Calculations with PBEsol in Quantum ESPRESSO supply the surface energy, mean nearest-neighbour distance and density of states near the Fermi level of the 20 films that contain calcium gathered in the following table.

| crystal | crystal structure | film | surface energy (J/m²) | mean nearest-neighbour distance (Å) | DOS within 0.2 eV of the Fermi level (states/eV per atom) |
|---|---|---|---|---|---|
| CaNi2Si(10-10) | P6_3/mmc | 6.8 Å | 1.9 | 2.41 | 0.72 |
| CaCoNiP2(100) | I-4m2 | 5.7 Å | 1.5 | 2.31 | 0.71 |
| CaMnSi(100) | P4/nmm | 9.7 Å | 1.4 | 2.51 | 0.73 |
| SrCaNi4As4(010) | C2/m | 6.1 Å | 1.1 | 2.44 | 0.60 |
| CaAl2Si2(11-20) | P-3m1 | 6.2 Å | 1.1 | 2.57 | 0.29 |
| CaSi(001) | Cmcm | 3.9 Å | 1.0 | 2.65 | 1.23 |
| CaMnSn(100) | P4/nmm | 6.7 Å | 1.0 | 2.80 | 0.80 |
| CaSi2(11-20) | R-3m | 5.8 Å | 0.9 | 2.55 | 0.44 |
| Ca2N(11-20) | R-3m | 10.7 Å | 0.9 | 2.27 | 0.36 |
| CaPd2As2(100) | I4/mmm | 4.3 Å | 0.8 | 2.51 | 0.43 |
| Ca2CuCl2O2(100) | I4/mmm | 7.7 Å | 0.8 | 2.26 | 0.31 |
| Ca3Hg2(100) | P4/mbm | 4.2 Å | 0.8 | 3.06 | 0.85 |
| CaBi2(001) | Cmcm | 6.8 Å | 0.7 | 3.24 | 0.95 |
| CaZnAg(001) | C2/m | 5.3 Å | 0.7 | 2.69 | 0.53 |
| Ca3Au(100) | Pnma | 11.7 Å | 0.7 | 2.98 | 0.82 |
| CaHg(110) | CsCl type | 10.5 Å | 0.7 | 3.16 | 0.71 |
| CaCoAgAs2(100) | I-4m2 | 4.1 Å | 0.7 | 2.43 | 0.61 |
| CaLi2(100) | I4/mmm | 17.1 Å | 0.5 | 3.15 | 0.83 |
| Ba2Ca5(100) | C2/m | 6.6 Å | 0.5 | 3.78 | 1.71 |
| BaCa(110) | CsCl type | 16.4 Å | 0.4 | 3.92 | 1.67 |

The density of states near the Fermi level ranges from 0.29 states/eV per atom for CaAl2Si2(11-20) to 1.71 states/eV per atom for Ba2Ca5(100). Broadly, the density of states near the Fermi level and the mean nearest-neighbour distance move in the same direction: the higher the one, the larger the other, with some exceptions. One exception is CaCoNiP2(100): its density of states near the Fermi level is higher than that of CaAl2Si2(11-20) (0.71 states/eV per atom against 0.29 states/eV per atom), yet its mean nearest-neighbour distance, 2.31 Å, is smaller than that of CaAl2Si2(11-20), 2.57 Å.